For this table I ran tblite with GFN1-xTB on 14 crystals that contain gallium and took their density and minimum optical phonon frequency from the output.

| crystal | structure | density (g/cm³) | min. optical phonon at Γ (cm⁻¹) |
|---|---|---|---|
| GaAs | NiAs type | 6.07 | 75 |
| AlGaInP3 | Imm2 | 3.64 | 67 |
| Al3GaInP5 | Imm2 | 3.10 | 58 |
| Ga3As2P | Cm | 4.60 | 55 |
| GaAs | Pa-3 | 5.44 | 52 |
| Ga5InP6 | Cm | 3.92 | 52 |
| Al3Ga3As2P4 | Pmm2 | 3.53 | 52 |
| Al6GaAs6P | Cm | 3.86 | 52 |
| Al2Ga4As5P | Cm | 4.45 | 45 |
| Ga4As3P | R3m | 4.70 | 43 |
| Ga3AlAs4 | Amm2 | 4.75 | 43 |
| AlGa4As4P | R3m | 4.56 | 37 |
| AlGa5As5P | P3m1 | 4.62 | 32 |
| Ga6SbAsP4 | Cm | 4.32 | 32 |

I get the highest density for GaAs (NiAs type) (6.07 g/cm³) and the lowest density for Al3GaInP5 (3.10 g/cm³). There is no pattern I can make out linking minimum optical phonon frequency to density for these crystals. Among the 11 crystals that contain phosphorus, the mean density is 4.12 g/cm³, compared with 5.42 g/cm³ for the remaining ones.